## Mean nearest-neighbour distance and density for a set of crystals that contain arsenic

We calculated the mean nearest-neighbour distance and density for 15 crystals that contain arsenic using PET-OMAD-S in UPET, and the results are gathered in the table. Keep in mind that the mean atomic mass is simply worked out from the formula and is not an output of the calculations.

| crystal | structure | mean atomic mass (u) | mean nearest-neighbour distance (Å) | density (g/cm³) |
|---|---|---|---|---|
| Ta4As3P | C2 | 122 | 2.56 | 12.2 |
| BaCuRuAs2 | I-4m2 | 90 | 2.61 | 7.3 |
| Sn2SbAs | P4/mmm | 109 | 2.96 | 7.0 |
| Ga2CdAs2 | Cmmm | 80 | 2.67 | 6.6 |
| Na4Au2SbAs | Amm2 | 85 | 2.81 | 6.0 |
| Mg4Ag4SbAs3 | P-43m | 73 | 2.70 | 5.9 |
| Ga4AsPN2 | P2_1 | 52 | 2.07 | 5.5 |
| Ga3In2As5 | R3m | 81 | 2.49 | 5.4 |
| In3BAs2P2 | Pmm2 | 71 | 2.31 | 5.2 |
| Cd2SiGeAs3P | P1 | 73 | 2.38 | 5.1 |
| Ga3AlAs4 | Pmm2 | 67 | 2.45 | 4.9 |
| AlGaAsP | Pmm2 | 51 | 2.40 | 3.9 |
| Al3GaAs2P2 | R3m | 45 | 2.39 | 3.5 |
| Ca2AsCl | R-3m | 48 | 2.90 | 3.1 |
| Li6AsP | P4/mmm | 18 | 2.68 | 2.1 |

At 12.2 g/cm³, Ta4As3P tops the table in density, while Li6AsP sits at the bottom with 2.1 g/cm³. There is a general tendency for a higher density to go with a higher mean atomic mass. Do not expect it to hold for every pair. A case that breaks the pattern is Ga4AsPN2. Its density of 5.5 g/cm³ is higher than the 5.1 g/cm³ of Cd2SiGeAs3P, and yet its mean atomic mass, at 52 u, is lower than the 73 u of Cd2SiGeAs3P. Why is Cd2SiGeAs3P less dense than Ga4AsPN2 despite its heavier atoms? Its atoms occupy more space, 23.59 Å³ compared with 15.71 Å³, and density is just mean atomic mass over volume per atom.